# Densities for a set of crystals that contain zinc

For 9 crystals that contain zinc, the densities were calculated with LDA using VASP 6.6.1, and the results are collected in the following table. No calculation is needed for the mean atomic mass, which is given by the formula.

```
crystal             mean atomic mass (u)  density (g/cm³)
ZnAu (CsCl type)                   131.2             14.6
La3Zn (Cu3Au type)                 120.5              7.3
BaZn (CsCl type)                   101.4              5.5
ZnSe (I-4m2)                        72.2              5.6
TiZn (CsCl type)                    56.6              6.5
Zn3P2 (Pn-3m)                       51.6              5.0
Zn3N2 (Ia-3)                        44.8              6.7
Sr2ZnHO6 (Fm-3m)                    33.8              5.5
Mg2ZnO3 (P-3m1)                     27.0              5.0
```

Where the density is higher, the mean atomic mass is mostly higher too. Zn3N2 and BaZn run against this tendency: the density of Zn3N2 is higher (6.7 g/cm³ against 5.5 g/cm³), yet its mean atomic mass is lower (44.8 u against 101.4 u). Since density is mean atomic mass divided by volume per atom, heavier atoms can be offset by a larger volume. This is what happens for BaZn, whose volume per atom is 30.75 Å³ against 11.04 Å³ for Zn3N2, which makes BaZn the less dense crystal. Likewise, Sr2ZnHO6 has a higher density than Zn3P2 (5.5 g/cm³ versus 5.0 g/cm³), while its mean atomic mass is lower, with 33.8 u for Sr2ZnHO6 against 51.6 u for Zn3P2. Despite having heavier atoms, Zn3P2 is less dense than Sr2ZnHO6. This follows entirely from the room those atoms occupy: 17.22 Å³ per atom, whereas Sr2ZnHO6 needs only 10.23 Å³.